Crystals that contain carbon: mean nearest-neighbour distance, density, formation energy and density of states near the Fermi level

The 9 crystals that contain carbon in the table below are compared by their mean nearest-neighbour distance, density, formation energy and density of states near the Fermi level. Every entry is a calculated value, obtained with PBE as implemented in the unnamed plane-wave code. Whether all of these crystals can be prepared is not something these calculations can settle, and several of them have so far existed only in theory.

| crystal | mean nearest-neighbour distance (Å) | density (g/cm³) | formation energy (eV/atom) | DOS within 0.2 eV of the Fermi level (states/eV per atom) |
|---|---|---|---|---|
| Y2Sc6CN (Fm-3m) | 2.5139 | 3.8 | -0.3152 | 1.8 |
| HfVCr4C4 (C2/m) | 1.9939 | 7.7 | -0.2272 | 0.8 |
| Al2Fe6C (P4/mmm) | 2.1798 | 6.6 | -0.1989 | 0.7 |
| MoC (NiAs type) | 2.2069 | 8.5 | -0.0367 | 0.4 |
| Ti2HgC2 (P4mm) | 2.1079 | 6.2 | -0.0155 | 0.3 |
| Si3Ge4SnPbC (Cm) | 2.3058 | 5.3 | 0.3230 | 0.1 |
| Si3SnPbC3 (P3m1) | 2.0408 | 5.6 | 0.4149 | 0.2 |
| Ga2BC2 (I4/mmm) | 1.7003 | 5.1 | 0.6797 | 0.1 |
| SiSn2C5 (R3m) | 1.7797 | 5.4 | 1.0800 | 0.1 |

Where the formation energy is higher, the density of states near the Fermi level is generally lower. The tendency does not hold everywhere. For Si3SnPbC3, the formation energy is 0.4149 eV/atom, above the 0.3230 eV/atom of Si3Ge4SnPbC, but the density of states near the Fermi level of Si3SnPbC3, 0.2 states/eV per atom, is higher than that of Si3Ge4SnPbC, 0.1 states/eV per atom. Averaged over the 3 crystals that contain silicon, the formation energy is 0.6060 eV/atom. For the remainder, the average is -0.0190 eV/atom. Among these crystals, SiSn2C5 has the highest formation energy, at 1.0800 eV/atom, and Y2Sc6CN the lowest, at -0.3152 eV/atom.